Below are work function and net spin moment per atom for 10 films that contain cobalt. The values were computed with PBE, using the unnamed code.

\begin{tabular}{lrrrr}
\hline
crystal & crystal structure & film & work function (eV) & net moment per atom (μB) \\
\hline
CoPd(100) & C2/m & 13.1 Å & 4.88 & 1.13 \\
Co3Ge2(11-20) & P-6m2 & 3.9 Å & 4.72 & 0.68 \\
Co3Mo(10-10) & P6\_3/mmc & 4.4 Å & 4.61 & 0.59 \\
Al5FeCo(100) & – & 9 Å, Fe at the surface & 4.43 & 0.19 \\
CoNi2Pd(010) & C2/m & 5.2 Å & 4.48 & 0.93 \\
CoCu(11-20) & WC type & 5.0 Å & 4.42 & 0.88 \\
Fe3Co(010) & – & 8 Å, Co at the surface & 4.83 & 2.41 \\
CoRh(11-20) & WC type & 6.6 Å & 4.42 & 1.39 \\
MnCo2Ni(110) & Pmm2 & 4.1 Å & 4.71 & 1.95 \\
Co5NiRu(010) & Cm & 3.8 Å & 4.40 & 1.56 \\
\hline
\end{tabular}

Net spin moment per atom ranges from 0.19 μB for Al5FeCo(100) to 2.41 μB for Fe3Co(010). No clear connection between net spin moment per atom and work function is apparent here.